**A table of density, formation energy and volume per atom for crystals that contain tantalum**

Below are 10 crystals that contain tantalum. Their density, formation energy and volume per atom were computed at the PBEsol level with VASP. The mean atomic mass is listed for reference. It was not computed. It is fixed by the formula.

| crystal | structure | density (g/cm³) | mean atomic mass (u) | formation energy (eV/atom) | volume per atom (Å³) |
|---|---|---|---|---|---|
| Ta3Nb4C7 | C2/m | 10.777 | 71.3 | -0.66 | 10.99 |
| NaLaTaRuO6 | F-43m | 7.394 | 54.0 | -2.43 | 12.13 |
| TaCo3Ru2 | P3m1 | 12.251 | 93.3 | 0.20 | 12.65 |
| TiTa3Nb4C4 | P3m1 | 10.287 | 84.2 | -0.60 | 13.59 |
| TaW2C | R-3m | 16.773 | 140.2 | 0.00 | 13.88 |
| Ba2TaSnO6 | Fm-3m | 7.460 | 67.0 | -2.63 | 14.92 |
| HfTaNb2Si8 | Imm2 | 7.099 | 64.2 | -0.50 | 15.01 |
| TaNb7P8 | P2/m | 7.047 | 67.4 | -0.67 | 15.89 |
| Ta2SeS | P-6m2 | 12.226 | 118.2 | -0.61 | 16.06 |
| TaNbSi2 | R-3m | 8.260 | 82.5 | -0.17 | 16.59 |

In this table, knowing the volume per atom of a crystal tells you little about its density. The two are not clearly linked. Remember the rule. Take the mean atomic mass in u and divide it by the volume per atom in Å³. Multiplying by 1.6605 gives the density in g/cm³. In this set, TaNbSi2 has the largest volume per atom: 16.59 Å³. Ta3Nb4C7 lies at the other end, with 10.99 Å³.